The table lists the ionisation energy, electron affinity and minimum direct gap of 14 films that contain nitrogen. The values were calculated with r2SCAN in the unnamed plane-wave code. The geometries come from an earlier relaxation with PBEsol.

| crystal | crystal structure | film | ionisation energy (eV) | electron affinity (eV) | minimum direct gap (eV) |
|---|---|---|---|---|---|
| Sc3InN4(11-20) | R-3m | 8.0 Å | 3.803 | 3.084 | 0.83 |
| ScAl2InN4(11-20) | P3m1 | 8.3 Å | 4.912 | 3.139 | 1.77 |
| AlGa4P2N3(11-20) | R3m | 3.4 Å | 5.953 | 3.279 | 2.73 |
| Cs2NF(100) | Imm2 | 7.4 Å | 4.285 | 3.321 | 0.99 |
| Ga3AlN4(010) | Cm | 7.9 Å | 5.994 | 3.609 | 2.39 |
| GaN(10-10) | wurtzite | 11.0 Å | 5.881 | 3.885 | 2.00 |
| SrTaNO2(010) | Pmc2_1 | 23.0 Å | 5.699 | 3.909 | 1.79 |
| Sc2GaInN4(010) | P2_1/m | 4.7 Å | 4.291 | 4.035 | 0.35 |
| GaIn3N4(11-20) | R3m | 3.4 Å | 5.661 | 4.140 | 1.57 |
| Ga2AsN(11-20) | R3m | 7.1 Å | 5.116 | 4.335 | 0.81 |
| In4As2PN(11-20) | R3m | 6.1 Å | 5.200 | 4.401 | 0.92 |
| In5As3N2(11-20) | R3m | 5.9 Å | 5.055 | 4.518 | 0.75 |
| In2AsN(11-20) | R3m | 7.7 Å | 4.996 | 4.535 | 0.56 |
| Sn3N4(0001) | P6_3/m | 3.4 Å | 6.324 | 4.803 | 1.66 |

Among these crystals, the ionisation energy is highest for Sn3N4(0001) and lowest for Sc3InN4(11-20). The values are 6.324 eV and 3.803 eV. The ionisation energy and the minimum direct gap tend to rise together. A higher ionisation energy usually goes with a larger minimum direct gap. Compare In4As2PN(11-20) and ScAl2InN4(11-20). The ionisation energy is 5.200 eV for In4As2PN(11-20) and 4.912 eV for ScAl2InN4(11-20). The minimum direct gap is 0.92 eV for In4As2PN(11-20) and 1.77 eV for ScAl2InN4(11-20). So In4As2PN(11-20) has the higher ionisation energy but the smaller minimum direct gap.